**Table of Young's modulus, Poisson's ratio and density, crystals of space group C2/c that contain oxygen**

For 9 crystals of space group C2/c that contain oxygen I calculated Young's modulus, Poisson's ratio and density with PBE. The runs were done in the unnamed code, and the results are in the table.

```
crystal,Young's modulus (GPa),Poisson's ratio,density (g/cm³)
Ba2MnO3,80,0.308,5.75
BaCuAgO2,51,0.357,6.25
LuTaO4,181,0.305,9.54
ScNbO4,130,0.352,4.96
ScTaO4,152,0.331,7.09
LaTaO4,132,0.313,7.53
BaNaCuO2,33,0.375,4.70
NaLiAg2O2,46,0.356,5.20
YTaO4,175,0.300,7.37
```

Sorting by Young's modulus roughly reverses the order by Poisson's ratio, with a higher Young's modulus usually meaning a lower Poisson's ratio. The tendency breaks for ScTaO4 and Ba2MnO3. Although the Young's modulus of ScTaO4 (152 GPa) is higher than that of Ba2MnO3 (80 GPa), the Poisson's ratio of ScTaO4 (0.331) is higher than that of Ba2MnO3 (0.308). The 4 crystals that contain tantalum have a mean Poisson's ratio of 0.312, the rest a mean of 0.350.